# Calculation of formation energies for crystals that contain tellurium

For 8 crystals that contain tellurium, the formation energies were calculated with RPA@r2SCAN using VASP, and the values are given below. Prior to these calculations, all structures were relaxed with r2SCAN+rVV10. The mean atomic mass in the table is not a result of the calculations but follows from the formula.

```
crystal            formation energy (eV/atom)  mean atomic mass (u)
Re2Te2SeS (P3m1)                      -0.0112                123.11
W3Te2S4 (P1)                          -0.6774                103.88
W2Te2SeS (P3m1)                       -0.4027                122.32
ReTe2 (P6_3/mmc)                       0.1490                147.14
WTe2 (P6_3/mmc)                       -0.1430                146.35
Sc2TeSe2 (R3m)                        -1.6740                 75.09
TiMoTe2S2 (P-6m2)                     -0.6916                 77.19
Sc2TeSeS (Cm)                         -1.7605                 65.71
```

Crystals with a higher formation energy tend to have a higher mean atomic mass as well. An exception is found in Re2Te2SeS and WTe2: the formation energy of Re2Te2SeS is higher (-0.0112 eV/atom against -0.1430 eV/atom), yet its mean atomic mass is lower (123.11 u against 146.35 u).